### Formation energy, effective electron mass, effective hole mass and volume per atom of crystals that contain antimony

The table listed the formation energy, effective electron mass, effective hole mass and volume per atom of 9 crystals that contain antimony, calculated with PBE in CP2K 2026.2. These calculations gave no evidence on whether all the crystals can be made, and some are known only on paper.

| crystal | formation energy (eV/atom) | electron mass (mₑ) | hole mass (mₑ) | volume per atom (Å³) |
|---|---|---|---|---|
| Cs2AgSbCl6 (Fm-3m) | −1.3492 | 0.356 | 0.425 | 32.13 |
| ScPb2SbO6 (Fm-3m) | −1.7343 | 0.317 | 0.572 | 14.01 |
| CaMg2Sb2 (P-3m1) | −0.7004 | 0.273 | 0.196 | 29.34 |
| Al8Sb4AsP3 (I-4m2) | −0.3460 | 0.167 | 0.219 | 25.69 |
| B3BiSbAs (P3m1) | 0.5128 | 0.156 | 0.187 | 17.93 |
| Al3SbAs2 (C222) | −0.3760 | 0.128 | 0.215 | 25.77 |
| Al3SbAs2 (C222_1) | −0.3818 | 0.111 | 0.202 | 25.75 |
| Al3Sb2As (P3m1) | −0.2628 | 0.085 | 0.169 | 28.09 |
| Al3Ga2Sb2As2P (Cm) | −0.3251 | 0.064 | 0.294 | 25.66 |

The table showed a tendency for crystals of higher formation energy to have a smaller effective electron mass. Not every crystal followed this tendency. Al8Sb4AsP3, with a formation energy of −0.3460 eV/atom, had a higher formation energy than Al3SbAs2 (C222_1) (−0.3818 eV/atom), yet its effective electron mass of 0.167 mₑ was larger than the 0.111 mₑ of Al3SbAs2 (C222_1).